Computed Young's modulus, elastic constant C13 and maximum zone-centre phonon frequency without LO shift for a set of crystals that contain aluminium

The following table gathers calculated values of the Young's modulus, elastic constant C13 and maximum zone-centre phonon frequency without LO shift for 9 crystals that contain aluminium. All of them come from SevenNet-0 calculations carried out in SevenNet 0.13.0.

| crystal | Young's modulus (GPa) | C13 (GPa) | max. phonon at Γ, no LO shift (cm⁻¹) |
|---|---|---|---|
| Al4Cd (R-3m) | 34.72 | 45 | 262 |
| TiAlCoCu (P4mm) | 104.86 | 130 | 291 |
| Al6CoNi2 (I4/mmm) | 114.91 | 99 | 310 |
| Mn3Al3Rh2 (P-6m2) | 114.04 | 77 | 352 |
| AlGa2PN2 (I-4m2) | 115.93 | 91 | 540 |
| La3AlO6 (R-3) | 101.18 | 94 | 547 |
| ScAl2N3 (I-4m2) | 184.62 | 160 | 720 |
| Nb3Al3C5 (P6_3/mmc) | 257.17 | 122 | 770 |
| NbAl4C4 (P-3m1) | 224.06 | 90 | 821 |

The Young's modulus spans a range from 34.72 GPa for Al4Cd to 257.17 GPa for Nb3Al3C5. The maximum zone-centre phonon frequency without LO shift and the Young's modulus broadly go together: where the maximum zone-centre phonon frequency without LO shift is higher, the Young's modulus is usually higher as well. One exception is La3AlO6: its maximum zone-centre phonon frequency without LO shift of 547 cm⁻¹ is higher than that of Al6CoNi2 (310 cm⁻¹), but its Young's modulus, 101.18 GPa, is lower than the 114.91 GPa of Al6CoNi2.